## How films with (110) faces that contain aluminium compare in surface energy and mean nearest-neighbour distance

Using LAMMPS and EAM, we calculated the surface energy and mean nearest-neighbour distance for 11 films with (110) faces that contain aluminium, and the table shows the results.

| crystal | crystal structure | film | surface energy (J/m²) | mean nearest-neighbour distance (Å) |
|---|---|---|---|---|
| Al5CoNi4(110) | P4/m | 13.7 Å | 2.485 | 2.44 |
| AlNi(110) | CsCl type | 10.1 Å | 1.895 | 2.44 |
| TiAlCu2(110) | P4mm | 8.3 Å | 1.303 | 2.58 |
| TiAl(110) | P4/mmm | 10.0 Å | 1.177 | 2.81 |
| Al2Cu(110) | Pmmm | 6.5 Å | 1.166 | 2.59 |
| Al2CuAg(110) | P4mm | 6.0 Å | 1.127 | 2.69 |
| Al3Ag(110) | P2/c | 14.3 Å | 1.120 | 2.81 |
| Al4Cu(110) | I4/mmm | 8.0 Å | 1.074 | 2.62 |
| Al5NiAg2(110) | Pmm2 | 4.7 Å | 1.037 | 2.70 |
| Al(110) | fcc | 17.0 Å | 1.006 | 2.85 |
| Al7Cu(110) | Pmmm | 9.1 Å | 1.002 | 2.76 |

Look down the table and a trend appears: crystals whose mean nearest-neighbour distance is larger usually have a surface energy that is lower. The trend does not hold for TiAl(110) and Al4Cu(110). With 2.81 Å against 2.62 Å, TiAl(110) is the one whose mean nearest-neighbour distance is larger, but its surface energy is higher (1.177 J/m² against 1.074 J/m²).